# Computed density of states near the Fermi level and volume per atom for elemental crystals

Calculated values of density of states near the Fermi level and volume per atom are given below for 8 elemental crystals. All calculations were performed with SG4 in VASP 6.6.1.

```
crystal	structure	DOS within 0.2 eV of the Fermi level (states/eV per atom)	volume per atom (Å³)
Pt	Cmcm	1.79	15.08
In	Cmcm	0.47	25.56
Pd	fcc	2.20	14.53
Sn	I4_1/amd	0.46	26.57
Mo	bcc	0.61	15.35
Pd	hcp	2.37	14.59
Au	hcp	0.30	16.95
Pd	R-3m	2.25	14.56
```

Sn shows the largest volume per atom of the table and Pd (fcc) the smallest. Where the density of states near the Fermi level is higher, the volume per atom is usually smaller.

Not all crystals follow this pattern. For Pd (hcp), the density of states near the Fermi level is 2.37 states/eV per atom and thus higher than the 2.20 states/eV per atom of Pd (fcc), while the volume per atom of Pd (hcp) (14.59 Å³) is larger than that of Pd (fcc) (14.53 Å³). The 3 crystals that contain palladium have a mean volume per atom of 14.56 Å³, against 19.90 Å³ for the remaining crystals.